**Table of formation energy, minimum optical phonon frequency and elastic constant C11 for crystals of space group P4/mmm**

The table lists 6 crystals of space group P4/mmm together with their formation energy, minimum optical phonon frequency and elastic constant C11, calculated with PET-OMat-S in UPET 0.3.1.

| crystal | formation energy (eV/atom) | min. optical phonon at Γ (cm⁻¹) | C11 (GPa) |
|---|---|---|---|
| CaPbBi2 | -0.3647 | 47.19 | 45 |
| MnAl2Ni3 | -0.4582 | 137.62 | 171 |
| BaRu2Sb2S | -0.3346 | -207.61 | 160 |
| Mn6ZnGeC2 | -0.1264 | 114.05 | 302 |
| Mn3FeCo12 | 0.0413 | 110.30 | 267 |
| GaFe6Pt | -0.0961 | 105.56 | 167 |

The elastic constant C11 ranges from 45 GPa for CaPbBi2 to 302 GPa for Mn6ZnGeC2. The elastic constant C11 and the minimum optical phonon frequency tend to rise together across the table. An exception is BaRu2Sb2S compared with CaPbBi2. Although BaRu2Sb2S has the higher elastic constant C11, 160 GPa against 45 GPa, its minimum optical phonon frequency of -207.61 cm⁻¹ is lower than the 47.19 cm⁻¹ of CaPbBi2. Averaged over the 3 crystals that contain manganese, the elastic constant C11 is 247 GPa, compared with 124 GPa for the others.

The table reports imaginary phonon frequencies with a negative sign. A structure for which such a frequency appears is not stable in the form given.